We start with 6 crystals of space group P3_221. Their minimum optical phonon frequency, maximum zone-centre phonon frequency without LO shift and Young's modulus were calculated with PBE+D3(BJ) in VASP 6.6.1, and the table shows the results.

| crystal | min. optical phonon at Γ (cm⁻¹) | max. phonon at Γ, no LO shift (cm⁻¹) | Young's modulus (GPa) |
|---|---|---|---|
| Te | 81.0 | 127 | 59.2 |
| HgTe | 24.7 | 164 | 38.0 |
| Se | 125.3 | 203 | 46.4 |
| HgSe | 28.2 | 208 | 37.9 |
| HgS | 33.9 | 322 | 35.3 |
| S | 126.8 | 464 | 23.4 |

S stands out with the highest maximum zone-centre phonon frequency without LO shift in the table (464 cm⁻¹), while the lowest maximum zone-centre phonon frequency without LO shift belongs to Te (127 cm⁻¹). A higher Young's modulus and a lower maximum zone-centre phonon frequency without LO shift tend to go together in these crystals, even if not every crystal fits the pattern. One exception is worth pointing out: Se has a higher Young's modulus than HgTe (46.4 GPa against 38.0 GPa), but its maximum zone-centre phonon frequency without LO shift is higher, 203 cm⁻¹ compared with 164 cm⁻¹.